Calculations with PBE in FLEUR MaX-R8.1 gave the minimum direct gaps of the 6 crystals of space group Pmm2 that contain arsenic in this table. Structures: relaxed with PBEsol before the calculations reported here. The mean atomic mass follows directly from the formula and is not a calculated value.

```
crystal,mean atomic mass (u),minimum direct gap (eV)
Al4SbAsP2,46,0.71
AlTlAsP,84,0.16
AlInAsP,62,1.10
AlGaSbAs,73,0.33
Mg3AsP,36,1.25
AlGaAsP,51,1.43
```

- Where the mean atomic mass is higher, the minimum direct gap tends to be smaller.
- An exception: AlInAsP has a higher mean atomic mass than Al4SbAsP2 (62 u against 46 u), and still its minimum direct gap of 1.10 eV is larger than that of Al4SbAsP2, 0.71 eV.
- The minimum direct gap ranges from 0.16 eV for AlTlAsP to 1.43 eV for AlGaAsP.
- Across AlGaAsP 1.43 eV, AlInAsP 1.10 eV, AlTlAsP 0.16 eV, where one element moves down its group, the minimum direct gap drops step by step.